Minimum optical phonon frequency and bulk modulus of crystals of space group R3m that contain tellurium: calculated values

The table lists 17 crystals of space group R3m that contain tellurium together with their minimum optical phonon frequency and bulk modulus. All values were calculated with LDA in CP2K.

| crystal | min. optical phonon at Γ (cm⁻¹) | bulk modulus (GPa) |
|---|---|---|
| ScAsTe2Se | 51 | 51.4 |
| Cd4HgTe5 | 19 | 45.4 |
| ZnSiGe2Te2 | 40 | 44.2 |
| AlSbTe2Se | 47 | 38.7 |
| SnSb2Te2Se2 | 40 | 44.2 |
| CdPbTeSe | 60 | 60.0 |
| InBiSb2Te6 | 23 | 41.4 |
| Zn2TeSe | 47 | 61.7 |
| BiSbTe3 | 48 | 41.8 |
| Sc2Te2Se | 60 | 35.5 |
| MgZnTe2 | 38 | 44.8 |
| GeBi2Te2S2 | 39 | 46.0 |
| Al2TeSe | 56 | 28.8 |
| Cd2TeS | 33 | 52.1 |
| Bi2TeSeS | 43 | 44.0 |
| Bi2Sb2Te3S3 | 21 | 44.0 |
| Zn5Te2S3 | 34 | 69.3 |

We look for a trend between the bulk modulus and the minimum optical phonon frequency. This table shows none.

We should keep one limit in mind. The calculations say nothing about whether each crystal can be made. Some are purely theoretical.